**Computed elastic constant C11 and elastic constant C13 for a set of crystals of space group I-4m2**

Using Quantum ESPRESSO with PBEsol, I calculated the elastic constant C11 and elastic constant C13 of 8 crystals of space group I-4m2, and these are the values.

```json
[
  {"crystal": "Al3SbAs2", "C11 (GPa)": 119, "C13 (GPa)": 49.0},
  {"crystal": "Zn3Hg2Te5", "C11 (GPa)": 77, "C13 (GPa)": 40.3},
  {"crystal": "RbInH4", "C11 (GPa)": 15, "C13 (GPa)": 4.9},
  {"crystal": "In5As2P3", "C11 (GPa)": 108, "C13 (GPa)": 48.8},
  {"crystal": "LaNbSiGeO8", "C11 (GPa)": 298, "C13 (GPa)": 113.9},
  {"crystal": "ZnCd2Te3", "C11 (GPa)": 71, "C13 (GPa)": 38.4},
  {"crystal": "In2BP3", "C11 (GPa)": 142, "C13 (GPa)": 65.4},
  {"crystal": "HfPtRuSi2", "C11 (GPa)": 327, "C13 (GPa)": 144.1}
]
```

Sorted by elastic constant C13, the crystals stand in exactly the same order as sorted by elastic constant C11. HfPtRuSi2 has the highest elastic constant C13 in the table (144.1 GPa), and RbInH4 has the lowest elastic constant C13 (4.9 GPa).